Calculated values of density and mean nearest-neighbour distance follow for 10 crystals of four elements. Method: PBEsol. Program: VASP. Mean atomic mass is taken from the formula rather than calculated.

```
crystal	density (g/cm³)	mean nearest-neighbour distance (Å)	mean atomic mass (u)
Ni3Cu3Ag2Pd4 (P3m1)	10.558	2.491	84.01
ZrTaCN (P3m1)	10.555	2.256	74.55
KEuCu5Pd5 (Cmm2)	8.714	2.593	86.74
HfGe2SnO8 (Cmmm)	7.264	1.932	47.54
Cu2HgGeTe4 (I-4)	6.724	2.583	113.84
Ti2V2PdSi3 (Pmmm)	5.991	2.551	48.54
AlGa4PN4 (Imm2)	5.141	1.974	39.29
Al4BSbAs4 (Imm2)	4.091	2.333	54.02
LiMg14SbO16 (P4/mmm)	3.844	2.059	22.65
Li3InH8N4 (I-4)	2.055	1.332	12.48
```

Of the crystals listed, KEuCu5Pd5 has the largest mean nearest-neighbour distance (2.593 Å). The smallest belongs to Li3InH8N4 (1.332 Å). On the whole, the mean nearest-neighbour distance is larger where the mean atomic mass is higher. Not every pair follows the tendency. ZrTaCN has a higher mean atomic mass than Ti2V2PdSi3 (74.55 u and 48.54 u), but its mean nearest-neighbour distance is smaller (2.256 Å and 2.551 Å). Whether every one of these crystals can actually be made is not something these calculations reveal. Some are known only on paper.